Calculations with PBE+U in VASP gave net spin moment per atom and volume per atom for 19 crystals that contain gadolinium, as tabulated below. Mean atomic mass is taken from the formula and is not an output of the calculations.

```
crystal     structure  mean atomic mass (u)  net moment per atom (μB)  volume per atom (Å³)
Gd6Zn15Cd8      Fm-3m                  97.4                       1.5                 20.51
K3Gd3AlAs4     P6_3mc                  83.2                       2.2                 28.78
GdTa3O9        P2_1/m                  64.9                       0.5                 12.94
Gd2Be2O5         C2/c                  45.8                       1.6                 10.80
Ca4GdAu2          P-1                 101.6                       0.0                 31.52
GdAlPb           Cmcm                 130.5                       0.0                 25.84
Gd2Mn2Al         Cmce                  90.3                       2.0                 21.39
GdWB4            Pbam                  64.1                       1.2                 10.83
GdMg4Cu          Cmmm                  53.0                       0.0                 22.63
NaGdGeO4         Pnma                  45.3                       1.0                 14.75
Gd3Ag4Ge4        Immm                 108.5                       0.0                 20.91
Gd8TeS3O8      P4/mmm                  80.5                       0.0                 18.49
Gd2Pt3Si2        Pbam                 136.6                       0.0                 18.32
Sr2GdAs6       P2_1/c                  86.9                       0.8                 27.22
GdCrBi3          Pbcm                 167.2                       0.8                 27.29
K2GdIn7          Cmcm                 103.9                       0.7                 29.98
Gd5In4Co2        Pbam                 123.9                       3.3                 24.23
GdNiGe3          P2/m                  86.8                       0.0                 18.55
Gd4AlCo         F-43m                 119.2                       4.9                 25.62
```

No clear link between mean atomic mass and net spin moment per atom appears in these data. Mean net spin moment per atom is 2.3 μB for the 4 crystals that contain aluminium and 0.8 μB for the rest.